For 6 crystals that contain oxygen, densities of states near the Fermi level were calculated with AM05, using Quantum ESPRESSO. The table gives the results. Geometries were taken from LDA relaxations done before these calculations. No calculation went into the mean atomic mass. It is taken from the formula.

```
crystal    structure  DOS within 0.2 eV of the Fermi level (states/eV per atom)  mean atomic mass (u)
Sr2RuSnO6     P4/mmm                                                      0.395                 49.10
La2AlRuO6      Fm-3m                                                      0.411                 50.19
V2CO            R-3m                                                      0.505                 32.47
La2RuBiO6      Fm-3m                                                      0.403                 68.39
Sr2TaSnO6     P4/mmm                                                      0.385                 57.09
Fe2CO           R-3m                                                      0.870                 34.92
```

0.870 states/eV per atom for Fe2CO is the highest density of states near the Fermi level listed. The lowest is 0.385 states/eV per atom, for Sr2TaSnO6. As a rule, where the mean atomic mass is higher, the density of states near the Fermi level is lower.

Against the trend, La2AlRuO6 has a higher mean atomic mass than Sr2RuSnO6, 50.19 u against 49.10 u, and a density of states near the Fermi level that is higher, 0.411 states/eV per atom against 0.395 states/eV per atom. Split the table into the 3 crystals that contain ruthenium and the rest. The mean density of states near the Fermi level is 0.403 states/eV per atom in the first group and 0.587 states/eV per atom in the second.